## Calculated minimum direct gaps for crystals that contain scandium

Values of minimum direct gaps for 9 crystals that contain scandium are given below. They were computed with VASP 6.6.1 using rSCAN. All structures had been relaxed beforehand using PBEsol. Mean atomic masses are obtained from the formulas and are independent of the calculations.

```json
[
  {"crystal": "YSc2InN4", "structure": "I-4m2", "minimum direct gap (eV)": 1.15, "mean atomic mass (u)": 43.7},
  {"crystal": "ScAlInN3", "structure": "I4mm", "minimum direct gap (eV)": 1.38, "mean atomic mass (u)": 38.1},
  {"crystal": "LaSc4InN6", "structure": "C2/m", "minimum direct gap (eV)": 1.82, "mean atomic mass (u)": 43.1},
  {"crystal": "YSc2Ga2N5", "structure": "R3m", "minimum direct gap (eV)": 1.85, "mean atomic mass (u)": 38.8},
  {"crystal": "Sc2B3N5", "structure": "R3m", "minimum direct gap (eV)": 2.44, "mean atomic mass (u)": 19.2},
  {"crystal": "ScGaN2", "structure": "R-3m", "minimum direct gap (eV)": 3.37, "mean atomic mass (u)": 35.7},
  {"crystal": "YSc2AlO6", "structure": "P-6m2", "minimum direct gap (eV)": 4.00, "mean atomic mass (u)": 30.2},
  {"crystal": "Sc2O3", "structure": "P-3m1", "minimum direct gap (eV)": 4.45, "mean atomic mass (u)": 27.6},
  {"crystal": "ScAl3O6", "structure": "R3", "minimum direct gap (eV)": 5.85, "mean atomic mass (u)": 22.2}
]
```

In most cases, the higher the mean atomic mass, the smaller the minimum direct gap. One exception: mean atomic mass is 30.2 u for YSc2AlO6 and 19.2 u for Sc2B3N5, while minimum direct gap is 4.00 eV for YSc2AlO6 and 2.44 eV for Sc2B3N5, so the minimum direct gap of YSc2AlO6 is larger despite its higher mean atomic mass. The 3 crystals that contain oxygen have a mean minimum direct gap of 4.77 eV. For the others, the mean is 2.00 eV.